The table lists the elastic constant C44 and formation energy of 9 crystals that contain magnesium, all calculated with PET-OMAD-S in UPET.

\begin{tabular}{lrrr}
\hline
crystal & structure & C44 (GPa) & formation energy (eV/atom) \\
\hline
MgZrOs2C4 & P4mm & 27.31 & 0.369 \\
Mg2BrCl3 & P-6m2 & 14.63 & -1.627 \\
Mg3Cu3Sb4 & P-43m & 7.73 & -0.003 \\
MgAg6Cl8 & Fm-3m & 6.34 & -0.718 \\
Mg4TeSeS2 & R3m & 11.03 & -1.182 \\
Mg5SeS4 & R3m & 13.59 & -1.373 \\
Mg2Ge2N3Cl3 & R3 & 13.14 & -0.726 \\
SrMg2ZnIn & I4mm & 26.02 & -0.232 \\
MgHgTe2 & I-42d & 12.96 & -0.466 \\
\hline
\end{tabular}

MgZrOs2C4 has the highest elastic constant C44 in the table, 27.31 GPa, and MgAg6Cl8 the lowest, 6.34 GPa. In this set, the elastic constant C44 does not follow the formation energy in any recognizable way.